Table of band gaps for crystals of two elements

Below are 14 crystals of two elements. The band gaps in the table come from HSE06+D3(BJ) calculations run in the unnamed code. The crystal structures were relaxed with PBE beforehand, and these calculations use those geometries. The mean atomic mass is given by the composition, so it does not come out of the calculations.

\begin{tabular}{lrrr}
\hline
crystal & structure & mean atomic mass (u) & band gap (eV) \\
\hline
ScN & rock salt & 29.5 & 0.927 \\
Nb2S5 & C2 & 49.4 & 1.219 \\
SnC & zinc blende & 65.4 & 1.410 \\
SnC & R3m & 65.4 & 1.505 \\
GaP & wurtzite & 50.3 & 2.077 \\
AlP & wurtzite & 29.0 & 2.678 \\
Ga2O3 & R-3c & 37.5 & 4.123 \\
HfO2 & P2\_1/c & 70.2 & 5.647 \\
Si3N4 & P6\_3/m & 20.0 & 5.691 \\
Al2O3 & R3m & 20.4 & 5.746 \\
Al2O3 & C2/m & 20.4 & 6.275 \\
SiO2 & rutile & 20.0 & 7.099 \\
Al2O3 & R-3 & 20.4 & 7.488 \\
Al2O3 & R-3c & 20.4 & 7.692 \\
\hline
\end{tabular}

ScN sits at the low end with a band gap of 0.927 eV, and Al2O3 (R-3c) at the high end with 7.692 eV. The mean atomic mass and the band gap tend to move in opposite directions in this table. The trend breaks for HfO2 and ScN. Although HfO2 has the higher mean atomic mass of the two (70.2 u and 29.5 u), its band gap is larger, at 5.647 eV against 0.927 eV. The 7 crystals that contain oxygen have a mean band gap of 6.296 eV, against 2.215 eV for the rest.